Crystals of space group R-3m: minimum direct gaps

GPAW was used with PBE0@PBE to calculate minimum direct gaps. The calculations cover 8 crystals of space group R-3m. The table below gives the results. r2SCAN was used for an earlier relaxation of the crystal structures. The chemical formula alone gives the mean atomic mass. It is listed for reference, not as a calculated result.

| crystal | mean atomic mass (u) | minimum direct gap (eV) |
|---|---|---|
| Sr3P2O8 | 34.8 | 8.395 |
| ZrHfO4 | 55.6 | 6.290 |
| Y4Zr3HfO14 | 46.9 | 5.444 |
| ZrGeO4 | 38.0 | 4.193 |
| YTlS2 | 89.4 | 4.042 |
| NaSbN2 | 43.2 | 3.730 |
| NbAgN2 | 57.2 | 3.005 |
| InTlS2 | 95.8 | 2.394 |

- The minimum direct gap is largest for Sr3P2O8 (8.395 eV) and smallest for InTlS2 (2.394 eV).
- The mean atomic mass and the minimum direct gap mostly move in opposite directions. Where the mean atomic mass is higher, the minimum direct gap is usually smaller.
- The tendency does not hold for every pair. For ZrHfO4, the mean atomic mass is higher than for ZrGeO4 (55.6 u and 38.0 u), but the minimum direct gap is larger (6.290 eV and 4.193 eV).